The density, bulk modulus and Young's modulus of 15 crystals of space group P6_3/mmc are tabulated below. I obtained them from calculations with PET-OMat-S, carried out in UPET.

| crystal | density (g/cm³) | bulk modulus (GPa) | Young's modulus (GPa) |
|---|---|---|---|
| MgBr2 | 3.2 | 28.1 | 24.1 |
| Li9Si4 | 1.5 | 38.6 | 70.7 |
| Li2AuP | 6.5 | 60.0 | 78.5 |
| NaNbSe2 | 5.4 | 65.6 | 94.9 |
| LaGaAu | 9.4 | 66.1 | 65.1 |
| GdCuSb | 8.4 | 69.8 | 110.8 |
| AlAuS2 | 6.0 | 76.2 | 49.2 |
| LuIn3C3 | 8.1 | 105.8 | 165.6 |
| Zn3Pt2 | 11.0 | 105.8 | 52.0 |
| CeAl3NiPd | 6.2 | 106.8 | 160.4 |
| ScTi2N | 4.2 | 107.2 | 129.0 |
| Ni2Sn | 9.3 | 150.4 | 108.8 |
| ZrWN2 | 11.3 | 293.9 | 446.9 |
| NbVN2 | 7.2 | 319.2 | 551.2 |
| CrMoN2 | 8.1 | 345.0 | 480.8 |

The bulk modulus ranges from 28.1 GPa for MgBr2 to 345.0 GPa for CrMoN2. The data show a positive link between Young's modulus and bulk modulus, although some crystals may not follow it.

An example against the trend: Li2AuP has a higher Young's modulus than AlAuS2, 78.5 GPa compared with 49.2 GPa, and still a lower bulk modulus, 60.0 GPa compared with 76.2 GPa. The 4 crystals that contain nitrogen have a mean bulk modulus of 266.3 GPa. For the others the mean is 79.4 GPa.